## Calculated outward shift of the neighbours and maximum shift of a host atom of point defects in crystals that contain oxygen

Calculations with MACE-MPA-0 in MACE 0.3.16 gave the outward shift of the neighbours and maximum shift of a host atom of 10 point defects in crystals that contain oxygen. The table shows the results.

```
crystal      crystal structure                                                                      defect  mean outward shift of neighbours (Å)  max. shift of a host atom (Å)
Al4GaCuO8                F-43m                         O vacancy (next to 3 Al and 1 Cu), cell of 27 atoms                                -0.211                            0.8
TaCrO4                    Cmmm  Cr-on-Ta antisite, −3% biaxial strain in the (001) plane, cell of 24 atoms                                -0.017                            0.1
CaPtO3                    Cmcm                                   O vacancy (4-fold site), cell of 29 atoms                                -0.016                            0.1
Li2MnSiO4                I-42m                                   O vacancy (site 2 of 2), cell of 31 atoms                                 0.000                            0.2
AlInO3                     R3c                                                 O vacancy, cell of 39 atoms                                 0.002                            0.5
Ba2LiOsO6                Fm-3m                                                Ba vacancy, cell of 39 atoms                                 0.048                            0.1
Ba2ZrNbO6                Fm-3m                                                Ba vacancy, cell of 29 atoms                                 0.056                            0.1
Sr5ZrTi4O15               R-3m                                  Ti vacancy (site 2 of 2), cell of 24 atoms                                 0.096                            0.2
MgGeO3                     R32                         O vacancy (next to 2 Ge and 2 Mg), cell of 39 atoms                                 0.152                            0.2
MgScGaO4                   R3m                         O vacancy (next to 1 Mg and 3 Sc), cell of 27 atoms                                 0.202                            0.3
```

The O vacancy in MgScGaO4 has the largest outward shift of the neighbours in the table, 0.202 Å. The O vacancy in Al4GaCuO8 has the smallest, -0.211 Å. There is no clear trend between the outward shift of the neighbours and the maximum shift of a host atom among these crystals.